## Calculated maximum atomic spin moment and work function of films with (110) faces

Here we look at 15 films with (110) faces. For each one, the maximum atomic spin moment and work function were calculated with PBEsol, using GPAW.

\begin{tabular}{lrrrr}
\hline
crystal & crystal structure & film & max. spin moment of an atom (μB) & work function (eV) \\
\hline
Ni(110) & fcc & 6.1 Å & 0.78 & 4.667 \\
NbZn2Fe(110) & P4/mmm & 7.7 Å & 2.47 & 4.258 \\
CoW2(110) & – & 13 Å, Co at the surface & 1.04 & 4.377 \\
MnAlGaCo(110) & – & 8 Å, Ga at the surface & 2.86 & 4.805 \\
FeCoNiPt(110) & Pmm2 & 6.3 Å & 2.88 & 5.242 \\
HfAlCo2(110) & – & 9 Å, Al at the surface & 0.62 & 4.658 \\
TiCrN2(110) & P4/mmm & 6.2 Å & 2.57 & 3.494 \\
FeCo2Ge(110) & Heusler & 6.0 Å & 2.86 & 4.861 \\
Fe(110) & bcc & 17.7 Å & 2.43 & 4.966 \\
Fe3Ni2(110) & C2/m & 7.5 Å & 2.75 & 4.516 \\
Mn2AlW(110) & Heusler & 8.3 Å & 1.88 & 4.904 \\
FeCo(110) & Cmme & 9.1 Å & 2.67 & 4.548 \\
FeCoNi(110) & I4mm & 8.7 Å & 2.85 & 4.746 \\
FeNi(110) & P4/mmm & 5.2 Å & 2.88 & 4.790 \\
MnPtSb(110) & half-Heusler & 4.3 Å & 3.83 & 4.492 \\
\hline
\end{tabular}

The largest maximum atomic spin moment in this table is that of MnPtSb(110), 3.83 μB, while the smallest is that of HfAlCo2(110), 0.62 μB. Sorting the table by maximum atomic spin moment does not put the work function into any recognisable order. The mean maximum atomic spin moment is 2.72 μB for the 8 crystals that contain iron, and 1.94 μB for those that do not.